**Data for point defects in crystals that contain germanium: density of states near the Fermi level and maximum atomic spin moment**

The following table contains calculated values of the density of states near the Fermi level and maximum atomic spin moment for 8 point defects in crystals that contain germanium. The calculations were carried out in VASP 6.6.1 with r2SCAN.

| crystal | crystal structure | defect | DOS within 0.4 eV of the Fermi level (states/eV per atom) | max. spin moment of an atom (μB) |
|---|---|---|---|---|
| FeGe2 | I4/mcm | Mn-doped, cell of 24 atoms | 0.402 | 2.5 |
| MnAlGe | P4/nmm | Hg-doped, cell of 24 atoms | 0.412 | 2.8 |
| MnCo2Ge | Heusler | Ga-doped, cell of 32 atoms | 0.418 | 3.2 |
| Fe3Ge | Cu3Au type | Sb-doped, cell of 32 atoms | 0.458 | 2.7 |
| TiFe6Ge6 | P6/mmm | 16.7% Si | 0.470 | 2.4 |
| Fe6Ge2B | P-62m | Sb-doped, cell of 27 atoms | 0.471 | 2.5 |
| Co4SiGe | Pmc2_1 | Ge-on-Co antisite (next to 8 Co, 2 Ge and 3 Si), cell of 24 atoms | 0.568 | 1.4 |
| Fe2CoGe | F-43m | Mn-doped, cell of 32 atoms | 0.615 | 3.0 |

In this set of crystals, the density of states near the Fermi level shows no clear dependence on the maximum atomic spin moment. Ga-doped MnCo2Ge is found to have the largest maximum atomic spin moment in the table (3.2 μB), while the Ge-on-Co antisite in Co4SiGe has the smallest (1.4 μB).